**Computed change in volume per atom and substitution energy of point defects in crystals that contain aluminium**

We run CP2K 2026.2 with LDA on 9 point defects in crystals that contain aluminium and report their calculated change in volume per atom and substitution energy in the table.

| crystal | crystal structure | defect | change in volume (%) | substitution energy (eV) |
|---|---|---|---|---|
| GaAl3N4 | Pm | Zn-doped, cell of 32 atoms | 0.897 | 4.605 |
| Al3BiSbAs | P3m1 | Ga-doped, cell of 24 atoms | −0.147 | 0.165 |
| AlGaPN | Pmm2 | Zn-doped, cell of 32 atoms | −0.352 | 0.565 |
| Al2CdS4 | spinel | In-doped, cell of 28 atoms | 2.208 | 1.541 |
| AlIn3BiAs3 | Amm2 | Se-doped, cell of 32 atoms | −1.158 | −1.293 |
| Al5InSb6 | Pm | Sn-doped, cell of 24 atoms | 0.048 | 1.082 |
| AlCuSe2 | Amm2 | In-doped, cell of 36 atoms | 2.018 | 0.736 |
| Al5InN6 | Cm | Pb-doped, cell of 24 atoms | 5.242 | 5.823 |
| AlGa4Sb5 | Cm | P-doped, cell of 30 atoms | −2.246 | −0.328 |

The table places Pb-doped Al5InN6 at the top in change in volume per atom, with 5.242 %, and P-doped AlGa4Sb5 at the bottom, with −2.246 %. Where the change in volume per atom is larger, the substitution energy is usually higher too. One exception involves Ga-doped Al3BiSbAs and Zn-doped AlGaPN. The change in volume per atom of Ga-doped Al3BiSbAs is larger (−0.147 % against −0.352 %), but its substitution energy is lower (0.165 eV against 0.565 eV). Averaged over the 3 crystals that contain antimony, the change in volume per atom comes to −0.782 %, against 1.476 % for the rest.

Defect energies refer to neutral defects, with atoms exchanged with the pure elements.